## Table of point defects in crystals that contain indium with change in volume per atom, distance to the site's neighbours, maximum gap near the Fermi level and maximum atomic spin moment

The numbers below are calculated, not measured: change in volume per atom, distance to the site's neighbours, maximum gap near the Fermi level and maximum atomic spin moment for 7 point defects in crystals that contain indium, obtained with HSE06 in the unnamed plane-wave code.

```
crystal   crystal structure                      defect  change in volume (%)  mean distance to neighbours (Å)  max. gap near the Fermi level (eV)  max. spin moment of an atom (μB)
NbInO4                 P2/c   P-doped, cell of 24 atoms                  9.22                           2.4010                               2.048                              0.50
CuInS2                I-42d  Cr-doped, cell of 40 atoms                  0.80                           2.4684                               0.530                              4.04
In2O3                  R-3c                    3.57% Au                  0.10                           2.2091                               1.649                              0.94
InP                wurtzite  Ta-doped, cell of 36 atoms                 −0.37                           2.4652                               0.697                              1.02
InAs            zinc blende                    12.5% Nb                 −1.17                           2.5876                               0.200                              1.37
In2Si2O7               C2/m  Mn-doped, cell of 33 atoms                 −1.75                           2.0547                               3.246                              3.55
InGaZnO4                R3m  Cr-doped, cell of 28 atoms                 −2.40                           2.0454                               3.108                              2.69
```

There is a general tendency for the distance to the site's neighbours to be smaller when the maximum gap near the Fermi level is larger, but it is a tendency, not a strict rule. For P-doped NbInO4 and In2O3 with 3.57% Au, the maximum gap near the Fermi level is 2.048 eV and 1.649 eV, and the distance to the site's neighbours is 2.4010 Å and 2.2091 Å. Here the crystal with the larger maximum gap near the Fermi level has the larger distance to the site's neighbours, against the tendency.

Among the 4 crystals that contain oxygen, the mean maximum gap near the Fermi level is 2.513 eV. The remaining crystals give 0.476 eV. The largest maximum gap near the Fermi level in the table belongs to Mn-doped In2Si2O7 (3.246 eV). The smallest belongs to InAs with 12.5% Nb (0.200 eV).